Debye temperature, elastic constant C12, minimum optical phonon frequency and longitudinal speed of sound in a set of crystals of space group I4_1/amd

The 15 crystals of space group I4_1/amd in the table below are compared by their Debye temperature, elastic constant C12, minimum optical phonon frequency and longitudinal speed of sound, which were computed with MACE 0.3.16 at the MACE-MPA-0 level.

| crystal | elastic Debye temperature (K) | C12 (GPa) | min. optical phonon at Γ (cm⁻¹) | longitudinal speed of sound (km/s) |
|---|---|---|---|---|
| CsReS4 | 117.60 | 7 | −29 | 2.338 |
| ZnAu2O4 | 229.88 | 47 | 51 | 3.331 |
| YBiO4 | 290.20 | 53 | 11 | 4.718 |
| TiV | 237.32 | 90 | −138 | 4.728 |
| BaLi4N2 | 357.49 | 17 | 50 | 4.925 |
| BaLi2O2 | 347.46 | 18 | −49 | 4.929 |
| FeCu | 377.88 | 131 | 150 | 5.195 |
| SnO2 | 370.42 | 53 | 125 | 5.462 |
| SrLi4N2 | 444.15 | 15 | 61 | 5.858 |
| ZrO2 | 346.84 | 105 | 113 | 6.495 |
| TaGaO4 | 484.25 | 96 | 131 | 6.661 |
| Sc2N | 609.99 | 64 | 171 | 7.747 |
| NbWSi4 | 631.82 | 76 | 124 | 7.776 |
| CaLi4N2 | 632.68 | 15 | 92 | 7.809 |
| MoB2 | 701.72 | 257 | 89 | 8.127 |

In most cases, the crystals with a higher Debye temperature are also the ones whose longitudinal speed of sound is higher, so the two properties tend to rise together. One exception can be seen when comparing FeCu with ZrO2. Although FeCu has the higher Debye temperature (377.88 K against 346.84 K), its longitudinal speed of sound of 5.195 km/s is lower than that of ZrO2, which is 6.495 km/s. The two ends of the range of Debye temperature are MoB2, with the highest Debye temperature of 701.72 K, and CsReS4, with the lowest Debye temperature of 117.60 K. One thing to keep in mind when reading the table is that negative frequencies are really imaginary ones, so a structure that has them is not stable as it stands.